Results for crystals of two elements: Fermi velocity and density of states near the Fermi level

This table gives computed Fermi velocity and density of states near the Fermi level for 7 crystals of two elements. The calculations used LDA+SOC as implemented in FLEUR. Before computing these properties, we relaxed each structure with PBEsol.

| crystal | structure | mean Fermi velocity (×10⁵ m/s) | DOS within 0.2 eV of the Fermi level (states/eV per atom) |
|---|---|---|---|
| NbB2 | P6/mmm | 8.205 | 0.34 |
| HgO | I4/mmm | 3.188 | 0.37 |
| YSi2 | P6/mmm | 6.959 | 0.58 |
| VB2 | P6/mmm | 4.990 | 0.40 |
| RhBi | NiAs type | 5.812 | 0.64 |
| TaB2 | P6/mmm | 8.646 | 0.33 |
| ZrN | rock salt | 10.238 | 0.33 |

We observe an inverse trend between the density of states near the Fermi level and the Fermi velocity. Exceptions may occur. An exception appears for YSi2 and HgO. Their densities of states near the Fermi level are 0.58 states/eV per atom and 0.37 states/eV per atom, so the density of states near the Fermi level of YSi2 is higher. Their Fermi velocities are 6.959 ×10⁵ m/s and 3.188 ×10⁵ m/s, so the Fermi velocity of YSi2 is higher.